**Screening crystals that contain phosphorus by effective electron mass, shear modulus, longitudinal speed of sound and elastic constant C44**

The effective electron mass, shear modulus, longitudinal speed of sound and elastic constant C44 shown below for 16 crystals that contain phosphorus were calculated with PBEsol, with every run done in VASP.

```
crystal,electron mass (mₑ),shear modulus (GPa),longitudinal speed of sound (km/s),C44 (GPa)
B6PN5 (R3),0.41,295.8,14.52,250.4
B4Sb2AsP (I-42m),0.30,106.6,7.05,124.3
LiPN2 (I-42d),0.44,98.8,9.61,153.9
HfRhP (half-Heusler),0.59,60.6,5.09,77.7
CaZn2P2 (P-3m1),0.32,48.6,5.79,38.9
Al4AsP3 (I-42m),0.30,44.1,7.22,57.5
GaInP2 (R3m),0.08,40.0,5.30,35.6
Ga3In3AsP5 (P3m1),0.06,38.6,5.12,34.0
AlIn5P6 (P-4m2),0.08,34.1,5.09,45.2
CdSnP2 (I-42d),0.04,30.2,4.66,41.0
Ca2PCl (R-3m),0.45,23.7,5.34,21.3
CsCdP3O6 (R3),0.89,20.0,4.19,21.4
KCdP (P4/nmm),0.11,19.6,3.83,14.9
Rb2Mg2SbP (P4mm),0.17,16.4,3.64,11.5
Cs2Mg2SbP (P4mm),0.35,15.5,3.18,11.5
InPS4 (I-4),0.35,12.6,3.45,18.9
```

Sorting the table by elastic constant C44 shows the shear modulus mostly increasing along with it. AlIn5P6 goes against the trend when set beside CaZn2P2. Its elastic constant C44 is higher, 45.2 GPa against 38.9 GPa, while its shear modulus is lower, 34.1 GPa against 48.6 GPa.